## Crystals of space group Im-3m: lattice parameter a and minimum optical phonon frequency

Using VASP 6.6.1 with PBE, we calculated the lattice parameter a and minimum optical phonon frequency of 8 crystals of space group Im-3m. The table summarises these values.

| crystal | a (Å) | min. optical phonon at Γ (cm⁻¹) |
|---|---|---|
| TeS3 | 5.52 | 136 |
| Al4RhIr3 | 6.02 | 120 |
| AgS3 | 5.20 | 112 |
| Al4Ni3Rh | 5.86 | 110 |
| Al4RhRu3 | 6.00 | 108 |
| Ta7Nb | 6.64 | 87 |
| NbAg7 | 6.61 | -55 |
| Ti7Nb | 6.50 | -136 |

For the minimum optical phonon frequency, the two extremes are TeS3, at 136 cm⁻¹, and Ti7Nb, at -136 cm⁻¹. There is a general tendency for the minimum optical phonon frequency to be lower in crystals whose lattice parameter a is larger. Not every pair follows this. Although Al4RhIr3 has a larger lattice parameter a than Al4Ni3Rh (6.02 Å against 5.86 Å), its minimum optical phonon frequency is higher (120 cm⁻¹ against 110 cm⁻¹). Averaged over the 3 crystals that contain niobium, the minimum optical phonon frequency is -35 cm⁻¹, compared with 117 cm⁻¹ for the remaining crystals. Although Ta7Nb and NbAg7 share nearly the same lattice parameter a, 6.64 Å and 6.61 Å, they differ clearly in minimum optical phonon frequency, which is 87 cm⁻¹ for Ta7Nb and -55 cm⁻¹ for NbAg7. A negative frequency in the table above marks an imaginary phonon mode. Whenever such a mode appears, we conclude that the structure is not stable in the form that was computed.